The table below lists the mean nearest-neighbour distance, minimum direct gap and electron affinity of 6 films that contain oxygen, calculated with r2SCAN in VASP 6.6.1.

```
crystal        crystal structure    film  mean nearest-neighbour distance (Å)  minimum direct gap (eV)  electron affinity (eV)
NaNO2(110)                  Imm2   8.9 Å                                 1.54                      2.9                     3.1
MgSiO3(001)                 C2/c   9.8 Å                                 1.68                      3.9                     2.7
GaSiO3(11-20)              P-31m   7.0 Å                                 1.75                      3.8                     3.8
MgZnO2(010)                   Cm   6.5 Å                                 1.91                      2.6                     3.2
HfGeO4(010)                 Cmmm  13.3 Å                                 1.92                      2.0                     5.7
ThSeO(100)                P4/nmm   8.0 Å                                 2.53                      2.2                     2.7
```

- The largest minimum direct gap here is that of MgSiO3(001), 3.9 eV, and the smallest is found for HfGeO4(010), 2.0 eV.
- As the minimum direct gap becomes larger, the mean nearest-neighbour distance mostly becomes smaller, with some exceptions.
- MgSiO3(001) and NaNO2(110) go against this tendency. The minimum direct gap is larger for MgSiO3(001) (3.9 eV) than for NaNO2(110) (2.9 eV), whereas the mean nearest-neighbour distance of MgSiO3(001), 1.68 Å, is larger than that of NaNO2(110), 1.54 Å.